## Calculated formation energy and volume per atom for crystals of space group R-3m

The formation energy and volume per atom of 9 crystals of space group R-3m were computed in VASP 6.6.1 at the PBE+U level and are listed here. No calculation enters the mean atomic mass, which the formula alone fixes.

\begin{tabular}{lrrr}
\hline
crystal & formation energy (eV/atom) & volume per atom (Å³) & mean atomic mass (u) \\
\hline
Sr6Gd2W3O18 & -3.04 & 14.8 & 57.92 \\
Pr3Mn2Sb3O14 & -2.69 & 13.6 & 50.99 \\
Ba3VMn2O9 & -2.62 & 13.8 & 47.79 \\
Ho3V2Bi3O14 & -2.47 & 13.5 & 65.80 \\
VFe2Ni3O8 & -1.69 & 10.6 & 33.34 \\
FeAg5F8 & -1.61 & 17.3 & 53.37 \\
Co5CuO8 & -1.29 & 9.8 & 34.73 \\
Gd2ErZn9 & -0.30 & 18.5 & 89.18 \\
Gd2Ti6Fe8Ge3 & -0.18 & 15.2 & 66.65 \\
\hline
\end{tabular}

The volume per atom ranges from 9.8 Å³ for Co5CuO8 to 18.5 Å³ for Gd2ErZn9. Where the volume per atom is larger, the mean atomic mass is usually higher too. Compare Ba3VMn2O9 with Ho3V2Bi3O14: the volume per atom is 13.8 Å³ against 13.5 Å³, while the mean atomic mass is 47.79 u against 65.80 u, so Ba3VMn2O9 has the lower mean atomic mass despite the larger volume per atom. Split by whether they contain oxygen, the crystals differ in mean volume per atom: 12.7 Å³ for those 6, 17.0 Å³ for the others.